This table covers 7 crystals that contain boron. Its columns give the net spin moments per atom. The numbers come from HSE06 calculations run in the unnamed plane-wave code. The crystal structures were relaxed before these calculations. This was done with another method, PBEsol. The average atomic mass is given for reference. It follows from the formula of each crystal.

```
crystal          mean atomic mass (u)  net moment per atom (μB)
MnB2 (P6/mmm)                    25.5                      0.00
MnCrB2 (I-4m2)                   32.1                      0.64
MnB (I4_1/amd)                   32.9                      1.20
Fe2B (I4/mcm)                    40.8                      1.64
Fe6Si2B (P-62m)                  44.7                      1.56
Fe6SiGeB (P-6)                   49.6                      1.60
Fe6Ge2B (P-62m)                  54.6                      1.62
```

- There is a tendency in the table. Crystals with a larger net spin moment per atom generally show a higher mean atomic mass. It holds for most crystals, but not necessarily for all.
- Not every crystal follows this trend. Compare Fe2B with Fe6SiGeB. Fe2B has the larger net spin moment per atom of the two, 1.64 μB against 1.60 μB. Yet its mean atomic mass is lower, 40.8 u against 49.6 u.
- Let us start with the net spin moment per atom. Fe2B has the largest net spin moment per atom in the table, at 1.64 μB. MnB2 has the smallest, at 0.00 μB.